Computed density of states near the Fermi level, surface energy and mean nearest-neighbour distance for films that contain silicon

For 6 films that contain silicon, we calculated the density of states near the Fermi level, surface energy and mean nearest-neighbour distance with r2SCAN, using the unnamed code. The results are collected in the table below.

```json
[
  {"crystal": "NiPdSiGe(010)", "crystal structure": "Pmn2_1", "film": "5.7 Å", "DOS within 0.2 eV of the Fermi level (states/eV per atom)": 0.49, "surface energy (J/m²)": 1.4, "mean nearest-neighbour distance (Å)": 2.351},
  {"crystal": "TiNiSi(001)", "crystal structure": "Pnma", "film": "13.9 Å", "DOS within 0.2 eV of the Fermi level (states/eV per atom)": 0.61, "surface energy (J/m²)": 2.8, "mean nearest-neighbour distance (Å)": 2.381},
  {"crystal": "ThPd2Si2(100)", "crystal structure": "I4/mmm", "film": "8.4 Å", "DOS within 0.2 eV of the Fermi level (states/eV per atom)": 0.65, "surface energy (J/m²)": 1.8, "mean nearest-neighbour distance (Å)": 2.547},
  {"crystal": "CoIrSiGe(100)", "crystal structure": "P2_1", "film": "9.2 Å", "DOS within 0.2 eV of the Fermi level (states/eV per atom)": 0.69, "surface energy (J/m²)": 1.6, "mean nearest-neighbour distance (Å)": 2.306},
  {"crystal": "WSiGe(100)", "crystal structure": "I4mm", "film": "6.5 Å", "DOS within 0.2 eV of the Fermi level (states/eV per atom)": 0.70, "surface energy (J/m²)": 2.5, "mean nearest-neighbour distance (Å)": 2.575},
  {"crystal": "LaSi(010)", "crystal structure": "Pnma", "film": "5.9 Å", "DOS within 0.2 eV of the Fermi level (states/eV per atom)": 0.96, "surface energy (J/m²)": 0.9, "mean nearest-neighbour distance (Å)": 2.765}
]
```

The density of states near the Fermi level and the mean nearest-neighbour distance largely go together in this set: a higher density of states near the Fermi level usually comes with a larger mean nearest-neighbour distance. Compare CoIrSiGe(100) and TiNiSi(001). CoIrSiGe(100) has the higher density of states near the Fermi level, 0.69 states/eV per atom against 0.61 states/eV per atom, yet the mean nearest-neighbour distance of CoIrSiGe(100), at 2.306 Å, is smaller than the 2.381 Å of TiNiSi(001).